# Maximum shift of a host atom and defect formation energy of point defects in crystals that contain ruthenium

Below are the maximum shift of a host atom and defect formation energy of 8 point defects in crystals that contain ruthenium. We calculated them with PBE, using VASP 6.6.1.

| crystal | crystal structure | defect | max. shift of a host atom (Å) | defect formation energy (eV) |
|---|---|---|---|---|
| ZnRuB4 | Pmm2 | B vacancy (site 2 of 2), cell of 23 atoms | 0.18 | 0.72 |
| Pt2Ru | Immm | Pt vacancy, cell of 26 atoms | 0.12 | 1.41 |
| PdRuSi4 | R-3m | Ru vacancy, cell of 23 atoms | 1.39 | 1.64 |
| Al4CuIrRu2 | Pmmm | Ir vacancy, cell of 31 atoms | 0.14 | 1.88 |
| RuP4 | P-1 | Ru vacancy (site 1 of 2), cell of 29 atoms | 0.14 | 1.95 |
| LaRu2P2 | I4/mmm | P-on-Ru antisite, cell of 25 atoms | 0.62 | 2.42 |
| La2FeRuSi2 | P-4m2 | Fe-on-La antisite, cell of 24 atoms | 0.14 | 2.50 |
| RuSb2 | Pnnm | Sb vacancy, −2.4% biaxial strain in the (001) plane, cell of 23 atoms | 0.22 | 2.90 |

The defect formation energy ranges from 0.72 eV for the B vacancy in ZnRuB4 to 2.90 eV for the Sb vacancy in RuSb2. There is no clear link between maximum shift of a host atom and defect formation energy in this table.

The defect energies are for neutral defects. Atoms added or removed come from, or go to, the pure elements.